For 16 crystals of space group C2/m I computed the Poisson's ratio, mean nearest-neighbour distance and formation energy with rVV10. The calculations were carried out in the unnamed plane-wave code, and the table summarizes the results.

```
crystal       Poisson's ratio  mean nearest-neighbour distance (Å)  formation energy (eV/atom)
Ge3As2P                  0.22                                 2.45                     -0.0246
SbAsTe3                  0.26                                 2.96                     -0.0441
In2Bi2Sb2Te9             0.31                                 3.06                     -0.1898
SbAsS3                   0.32                                 2.43                     -0.2781
B2PN                     0.23                                 1.57                     -0.2941
GePb3Se4                 0.29                                 2.72                     -0.3150
Ga2Se5                   0.26                                 2.48                     -0.3642
InSbS                    0.28                                 2.68                     -0.3712
GeSnBi4Se8               0.25                                 2.91                     -0.3765
PtSnSe2S2                0.26                                 2.53                     -0.3858
Ga2S5                    0.25                                 2.31                     -0.4698
TiSn2Te2S4               0.27                                 2.61                     -0.5396
PdSiS3                   0.32                                 2.21                     -0.6246
Zr2TiTe6                 0.25                                 2.87                     -0.7673
Hg3Sb2S2Cl8              0.34                                 2.56                     -0.8137
NbMoS4                   0.28                                 2.45                     -1.0595
```

I find the highest Poisson's ratio for Hg3Sb2S2Cl8 (0.34) and the lowest Poisson's ratio for Ge3As2P (0.22). I see no systematic connection between the Poisson's ratio and the formation energy in these data. Of the crystals in the table, 5 contain antimony. Their Poisson's ratio averages 0.30, against 0.26 for all others.